### The gap between filled and empty levels, distance to the site's neighbours, maximum atomic spin moment and change in volume per atom of germanium-doped crystals

The table below lists the gap between filled and empty levels, distance to the site's neighbours, maximum atomic spin moment and change in volume per atom of 6 germanium-doped crystals. All values were calculated with PBE in VASP.

| crystal | crystal structure | defect | gap between filled and empty levels (eV) | mean distance to neighbours (Å) | max. spin moment of an atom (μB) | change in volume (%) |
|---|---|---|---|---|---|---|
| ScN | zinc blende | Ge-doped, cell of 32 atoms | 0.000 | 2.5724 | 0.275 | 4.077 |
| Ca3PCl3 | Pm-3m | Ge-doped, cell of 28 atoms | 0.000 | 2.9227 | 0.249 | 1.564 |
| FeCu2SnS4 | Fmm2 | Ge-doped, cell of 32 atoms | 0.049 | 2.3361 | 3.104 | -1.644 |
| AlGaB4N6 | P3m1 | Ge-doped, cell of 48 atoms | 0.531 | 1.9216 | 0.289 | 0.720 |
| ZrCdB2O6 | R-3 | Ge-doped, cell of 40 atoms | 0.539 | 1.8099 | 0.323 | 2.418 |
| RbNa2BO3 | Pmmn | Ge-doped, cell of 28 atoms | 0.654 | 1.7875 | 0.224 | 6.155 |

Taken together, the 3 crystals in the table that contain boron have a mean gap between filled and empty levels of 0.575 eV. For the other crystals, the mean is 0.016 eV. As a general tendency, the gap between filled and empty levels and the distance to the site's neighbours move in opposite directions: crystals whose gap between filled and empty levels is larger usually have a smaller distance to the site's neighbours.